For this table I ran UPET with PET-OMAD-S on 8 crystals of space group P-3m1 that contain thallium and took their lattice parameter c and shear modulus from the output.

| crystal | c (Å) | shear modulus (GPa) |
|---|---|---|
| Tl2PdSi2 | 8.975 | 10.57 |
| MgTl2C2 | 7.034 | 16.98 |
| Ca3Tl2Cd | 6.582 | 21.39 |
| Ca3TlCd2 | 6.558 | 21.39 |
| Y3MgTl2 | 6.503 | 25.88 |
| Y3Mg2Tl | 6.492 | 20.22 |
| Y3ZnTl2 | 6.375 | 23.30 |
| Y3Zn2Tl | 6.273 | 28.18 |

Where the shear modulus is higher, the lattice parameter c is mostly smaller. Ca3Tl2Cd and Y3Mg2Tl don't fit the trend. Although Ca3Tl2Cd has the higher shear modulus (21.39 GPa versus 20.22 GPa), its lattice parameter c is larger: 6.582 Å against 6.492 Å. Of all the crystals here, Tl2PdSi2 has the largest lattice parameter c, 8.975 Å, and Y3Zn2Tl the smallest lattice parameter c, 6.273 Å.